Films with (110) faces compared by surface energy and density of states near the Fermi level

For 9 films with (110) faces, surface energy and density of states near the Fermi level were computed using vdW-DF-cx in SIESTA, and the results are collected below.

| crystal | crystal structure | film | surface energy (J/m²) | DOS within 0.2 eV of the Fermi level (states/eV per atom) |
|---|---|---|---|---|
| NiPt(110) | P4/mmm | 13.3 Å | 2.8 | 1.617 |
| Co3Ni(110) | P4/mmm | 5.2 Å | 3.4 | 1.502 |
| PtRu(110) | P4/mmm | 11.4 Å | 3.1 | 1.436 |
| V2MnCo(110) | P4/mmm | 6.1 Å | 3.1 | 0.849 |
| HfRu(110) | CsCl type | 6.8 Å | 2.8 | 0.639 |
| MnNi(110) | CsCl type | 10.3 Å | 2.5 | 0.632 |
| Al(110) | fcc | 11.4 Å | 1.3 | 0.464 |
| YBi(110) | rock salt | 8.8 Å | 1.2 | 0.296 |
| GaBi(110) | zinc blende | 6.7 Å | 0.5 | 0.131 |

In general, surface energy and density of states near the Fermi level go up together here, with a few departures. Not every pair fits. PtRu(110) has 3.1 J/m² for the surface energy and NiPt(110) has 2.8 J/m², but the density of states near the Fermi level of PtRu(110) (1.436 states/eV per atom) is lower than that of NiPt(110) (1.617 states/eV per atom).